Tin-doped crystals: distance to the site's neighbours, maximum gap near the Fermi level and change in volume per atom

For 10 tin-doped crystals, the distance to the site's neighbours, maximum gap near the Fermi level and change in volume per atom were computed with r2SCAN+rVV10, using the unnamed code. The results are given in the table.

| crystal | crystal structure | defect | mean distance to neighbours (Å) | max. gap near the Fermi level (eV) | change in volume (%) |
|---|---|---|---|---|---|
| Al2In3N5 | R3m | Sn-doped, cell of 40 atoms | 2.0725 | 0.5 | 0.4 |
| Bi4Sb2Te9 | C2/m | Sn-doped, cell of 30 atoms | 3.1026 | 0.4 | −0.6 |
| LaGaO3 | R-3c | Sn-doped, cell of 40 atoms | 2.0982 | 3.9 | 3.4 |
| InAgO2 | R-3m | Sn-doped, cell of 28 atoms | 2.0913 | 0.5 | 0.7 |
| Ga3InAs4 | Amm2 | Sn-doped, cell of 32 atoms | 2.6030 | 0.4 | 1.1 |
| In4SiGe3O14 | R-3m | Sn-doped, cell of 44 atoms | 2.0380 | 2.0 | 2.1 |
| Si3N4 | P31c | Sn-doped, cell of 28 atoms | 1.9746 | 4.3 | 4.3 |
| MnNiF6 | R-3 | Sn-doped, cell of 32 atoms | 1.9626 | 1.8 | 3.1 |
| Li4Zn4AsP3 | P-43m | Sn-doped, cell of 48 atoms | 2.5970 | 1.0 | 1.4 |
| CaZnO2 | P-4m2 | Sn-doped, cell of 32 atoms | 2.1918 | 0.5 | 4.0 |

The change in volume per atom is largest for Sn-doped Si3N4 (4.3 %) and smallest for Sn-doped Bi4Sb2Te9 (−0.6 %). Crystals with a larger change in volume per atom mostly have a larger maximum gap near the Fermi level as well, though this is a tendency and not a strict rule. Sn-doped CaZnO2 and Sn-doped In4SiGe3O14 go against this trend. Sn-doped CaZnO2 has the larger change in volume per atom of the two (4.0 % against 2.1 %), yet its maximum gap near the Fermi level (0.5 eV) is smaller than that of Sn-doped In4SiGe3O14 (2.0 eV). The mean change in volume per atom is 1.1 % for the 4 crystals that contain indium and 2.6 % for all others.